# Crystals of space group P-6m2: formation energy, density and Debye temperature

The formation energy, density and Debye temperature shown for these 9 crystals of space group P-6m2 come from PET-MAD-S 1.6 calculations run in UPET 0.3.1.

| crystal | formation energy (eV/atom) | density (g/cm³) | elastic Debye temperature (K) |
|---|---|---|---|
| Na6BiAs | -0.5158 | 3.156 | 194.74 |
| Na6BiSb | -0.5448 | 3.256 | 196.01 |
| K4PCl | -0.9193 | 1.971 | 197.65 |
| Ba2Ag2BiSb | -0.8757 | 6.987 | 202.04 |
| MgCuSe2 | -0.6953 | 4.633 | 212.60 |
| K2Be2SbAs | -0.4251 | 3.209 | 330.43 |
| Al2AsP | -0.3572 | 3.882 | 389.28 |
| NbRuMoC | -0.2012 | 9.448 | 466.29 |
| Ta2WN3 | -0.9342 | 15.424 | 508.00 |

The density and the Debye temperature mostly rise together across the table. Ba2Ag2BiSb has a higher density than K2Be2SbAs (6.987 g/cm³ against 3.209 g/cm³). Its Debye temperature, at 202.04 K, is nevertheless lower than the 330.43 K of K2Be2SbAs. A mean Debye temperature of 197.60 K holds for the 3 crystals that contain bismuth, and one of 350.71 K for the others.